**Computed electron affinity, mean nearest-neighbour distance, band gap and surface energy of films that contain zinc**

Below are calculated electron affinity, mean nearest-neighbour distance, band gap and surface energy for 9 films that contain zinc. The calculations used PBEsol and ran in VASP.

```
crystal,crystal structure,film,electron affinity (eV),mean nearest-neighbour distance (Å),band gap (eV),surface energy (J/m²)
MgZnCdTe3(10-10),P6_3mc,11.6 Å,3.779,2.6878,1.552,0.3
Mg2Zn2Te3S(010),Cm,4.3 Å,3.076,2.4408,2.744,0.3
SrZnAsF(100),P4/nmm,8.1 Å,2.586,2.4212,1.068,0.7
MgZnCd2S4(11-20),P3m1,4.0 Å,3.561,2.3537,2.785,0.4
Zn2SeS(11-20),R3m,5.8 Å,3.716,2.3029,2.096,0.5
MgZnS2(11-20),R3m,5.8 Å,3.274,2.3018,2.791,0.6
Ba2ZnO3(001),C2/c,6.2 Å,1.882,2.1332,2.201,0.8
HfZn2SnO6(010),P2_1/c,10.7 Å,4.574,1.9760,1.787,1.2
ZnSiN2(11-20),P3m1,9.1 Å,4.098,1.7645,1.086,1.1
```

The mean nearest-neighbour distance and the surface energy tend to move in opposite directions. Where the mean nearest-neighbour distance is larger, the surface energy is usually lower. The tendency does not hold for SrZnAsF(100) and Zn2SeS(11-20). With 2.4212 Å against 2.3029 Å, SrZnAsF(100) has the larger mean nearest-neighbour distance, but with 0.7 J/m² against 0.5 J/m², its surface energy is higher.